## Crystals that contain titanium compared by formation energy, density and volume per atom

The table below lists the formation energy, density and volume per atom of 8 crystals that contain titanium, all calculated with PBE in Quantum ESPRESSO.

| crystal | structure | formation energy (eV/atom) | density (g/cm³) | volume per atom (Å³) |
|---|---|---|---|---|
| TiSn3O8 | R-3 | -1.8315 | 6.651 | 11.068 |
| Sr2HfTiO6 | Amm2 | -3.2129 | 6.169 | 13.394 |
| PbTiO3 | P4mm | -2.3079 | 7.189 | 14.000 |
| TiAu2MoO6 | P4/mmm | -1.2636 | 8.692 | 12.107 |
| Sr2TiNbO6 | P4/mmm | -2.9958 | 5.324 | 12.849 |
| TiV2W3N6 | Imm2 | -0.8453 | 11.270 | 9.642 |
| CaTi4Se8 | R-3m | -1.2821 | 4.520 | 24.398 |
| Sr2TiPbO6 | P4mm | -2.3367 | 5.793 | 15.086 |

CaTi4Se8 tops the list for volume per atom with 24.398 Å³, while TiV2W3N6 comes last with 9.642 Å³. As a rule, the density falls as the volume per atom rises in this table. The tendency has exceptions, among them PbTiO3 and Sr2TiNbO6. Although the volume per atom of PbTiO3 is larger, at 14.000 Å³ against 12.849 Å³, its density is higher: 7.189 g/cm³ against 5.324 g/cm³. Heavier atoms explain it. The mean atomic mass of PbTiO3 is 61 u, while that of Sr2TiNbO6 is 41 u, so PbTiO3 ends up denser even with its larger volume per atom.

Volumes from PBE usually come out slightly larger than measured ones, so its densities run slightly too low. Whether all of these crystals can be made is a question such calculations do not answer, and a few exist only on paper.